Elastic constant C33, elastic constant C44 and bulk modulus for a set of crystals that contain cadmium

We calculated elastic constant C33, elastic constant C44 and bulk modulus for 8 crystals that contain cadmium. The method was MACE-MPA-0+D3(BJ), and the program was MACE.

```
crystal,C33 (GPa),C44 (GPa),bulk modulus (GPa)
MgZnCd2Te4 (P3m1),75.04,10.02,42
Mg2Cd4SeS5 (P3m1),87.98,10.73,56
Mg3Zn2CdTe6 (P3m1),76.12,11.35,45
BeCdSeS (P3m1),155.60,18.94,66
Zn3CdO4 (R3m),209.41,22.93,120
In2CdSnO6 (P-3m1),220.04,30.12,147
Zn3CdO4 (R-3m),278.61,59.38,173
Cd2GeSnO6 (R3),200.35,72.22,163
```

Crystals with a higher bulk modulus mostly have a higher elastic constant C44 as well. The tendency does not hold for Mg2Cd4SeS5 and Mg3Zn2CdTe6. Mg2Cd4SeS5 has a higher bulk modulus (56 GPa vs. 45 GPa). Its elastic constant C44 is nonetheless lower (10.73 GPa vs. 11.35 GPa).

For the 4 crystals that contain oxygen, the mean bulk modulus is 151 GPa. For the rest it is 52 GPa. Of all entries, Zn3CdO4 (R-3m) has the highest bulk modulus (173 GPa). MgZnCd2Te4 has the lowest (42 GPa). These results do not tell us whether every crystal here can be made. Some of them exist only on paper.